### Crystals of four elements: Young's modulus, mean nearest-neighbour distance and elastic constant C13

For 13 crystals of four elements, the Young's modulus, mean nearest-neighbour distance and elastic constant C13 given below were calculated with PET-OMAD-S, using UPET 0.3.1.

```
crystal	structure	Young's modulus (GPa)	mean nearest-neighbour distance (Å)	C13 (GPa)
Zn2GaIn3O8	R-3m	166	2.040	99.46
ScGaInN3	P3m1	242	2.202	98.07
ScGa3In2N6	P3m1	172	1.992	96.21
Y2Sc2AlN5	I4/mmm	326	2.136	87.13
Y2Al2GaN5	R3m	125	1.975	82.18
AlB2AsP2	P3m1	167	2.066	55.16
Sn2PbSe2S	P3m1	61	2.936	45.29
Al3InSb2As2	P-4m2	73	2.574	40.76
Mg2CdBiCl3	P4/mmm	59	2.765	22.52
LuBi2ClO4	P4/mmm	114	2.372	21.96
Sn2Pb2TeSe3	P4/mmm	58	3.057	11.64
Cs2AgSbI6	P4/mmm	23	3.150	9.77
Cs2GeSnI6	P4/m	23	3.147	6.97
```

Zn2GaIn3O8 has the highest elastic constant C13 in the table, 99.46 GPa. The lowest value, 6.97 GPa, belongs to Cs2GeSnI6. Crystals with a higher Young's modulus generally have a higher elastic constant C13 as well. Y2Sc2AlN5 and Zn2GaIn3O8 are one exception. Y2Sc2AlN5 has the higher Young's modulus of the two, 326 GPa compared with 166 GPa, while its elastic constant C13, 87.13 GPa, is lower than that of Zn2GaIn3O8, 99.46 GPa.

Whether each of these crystals can be prepared is not determined by such calculations. Some are known only as theoretical structures.